Computed volume per atom, maximum atomic spin moment and formation energy of selected crystals that contain oxygen

This table contains calculated values of volume per atom, maximum atomic spin moment and formation energy for 18 crystals that contain oxygen. All calculations were done in VASP 6.6.1 using PBE+U.

```
crystal      structure  volume per atom (Å³)  max. spin moment of an atom (μB)  formation energy (eV/atom)
Ni4PbO8           R-3m                 12.95                              1.59                       −0.95
CsMnAgO3          Cmcm                 16.24                              3.15                       −1.34
Rb2Zn2Fe4O7   P4_2/mnm                 14.51                              3.69                       −1.53
KCoO2            I-42d                 15.36                              2.83                       −1.54
Na6Mn2O7            Pc                 14.54                              3.64                       −1.75
V2Pb3O7           Ccce                 14.10                              1.01                       −1.96
Na2Fe2Ge2O7       Ama2                 14.33                              3.71                       −1.96
Sr4CrIr3O12        P-1                 12.54                              2.85                       −2.18
NaSrMnO3          Cmce                 15.66                              3.89                       −2.21
Li4Mn3O6F         C2/m                  9.32                              3.89                       −2.27
SrNb2Ni2O9        Aea2                 14.90                              2.01                       −2.29
Cs6TiVO7            Pc                 25.07                              0.95                       −2.29
ZrMn6O8           R-3m                 12.31                              4.59                       −2.29
CrNiPO5           C2/c                 11.08                              2.90                       −2.30
MgV4MnO8          Imm2                 11.36                              4.55                       −2.53
CaCr2B2O7         R-3c                 14.89                              2.83                       −2.59
Rb3ScV2O8        P-3m1                 17.27                              0.00                       −2.69
Y3CrO6          Cmc2_1                 13.34                              2.92                       −3.52
```

The formation energy is highest for Ni4PbO8 (−0.95 eV/atom) and lowest for Y3CrO6 (−3.52 eV/atom). The values show no clear connection between volume per atom and formation energy. The mean formation energy is −2.65 eV/atom for the 4 crystals that contain chromium and −1.97 eV/atom for all other crystals in the table.